For 10 crystals of two elements, the density of states near the Fermi level, mean nearest-neighbour distance, density and formation energy listed here come from calculations with r2SCAN, carried out in VASP 6.6.1.

```
crystal   structure  DOS within 0.2 eV of the Fermi level (states/eV per atom)  mean nearest-neighbour distance (Å)  density (g/cm³)  formation energy (eV/atom)
ZrSi           Cmcm                                                       0.26                               2.5900             5.62                     −0.9834
InSn3         Fm-3m                                                       0.57                               3.2836             7.17                      0.1985
AlCu3          Pmmn                                                       0.30                               2.5492             7.49                     −0.2012
NbC       rock salt                                                       0.36                               2.2538             7.61                     −0.7037
Ni2B         I4/mcm                                                       0.58                               2.1111             8.32                     −0.2922
MnFe3          Pmm2                                                       1.08                               2.3885             9.26                      0.5908
Ta3Ge5       P4/mmm                                                       0.71                               2.8082            11.21                      0.3235
LiHg3      P6_3/mmc                                                       0.27                               2.9793            11.68                     −0.2104
Ga3Pt2        P-3m1                                                       0.23                               2.5242            12.15                     −0.6464
MnAu3    Cu3Au type                                                       0.38                               2.8964            15.60                     −0.1843
```

As a rule, crystals with a higher density of states near the Fermi level here also have a higher formation energy, though the pattern is not without exceptions. The comparison between NbC and LiHg3 breaks the pattern. The density of states near the Fermi level is 0.36 states/eV per atom for NbC and 0.27 states/eV per atom for LiHg3, but the formation energy of NbC, −0.7037 eV/atom, is lower than the −0.2104 eV/atom found for LiHg3. A second exception involves Ni2B and AlCu3: Ni2B has the higher density of states near the Fermi level, 0.58 states/eV per atom against 0.30 states/eV per atom, yet its formation energy is lower, at −0.2922 eV/atom compared with −0.2012 eV/atom for AlCu3. The formation energy spans a range from −0.9834 eV/atom for ZrSi up to 0.5908 eV/atom for MnFe3.